Here we look at 11 sheets that contain iodine. For each of them the table gives the mean nearest-neighbour distance and band gap, calculated with PBE in GPAW.

| crystal | mean nearest-neighbour distance (Å) | band gap (eV) |
|---|---|---|
| KI | 3.527 | 4.056 |
| InTl5I6 | 3.312 | 2.361 |
| PbIBr | 3.147 | 2.676 |
| SnIBr | 3.095 | 2.205 |
| LaLuGeI2 | 3.061 | 0.373 |
| MgSnI4Br2 | 2.789 | 1.270 |
| WPI | 2.577 | 0.000 |
| CoICl | 2.455 | 0.000 |
| Hf2IBrN2 | 2.434 | 1.063 |
| Y2C2IBr | 2.219 | 0.000 |
| Y4C4IBr3 | 2.200 | 0.000 |

There is a tendency in the table for the mean nearest-neighbour distance to be larger where the band gap is larger. The tendency is not without exceptions. Compare Hf2IBrN2 with WPI: the band gap of Hf2IBrN2, 1.063 eV, is larger than the 0.000 eV of WPI, and yet the mean nearest-neighbour distance of Hf2IBrN2, 2.434 Å, is smaller than that of WPI, 2.577 Å.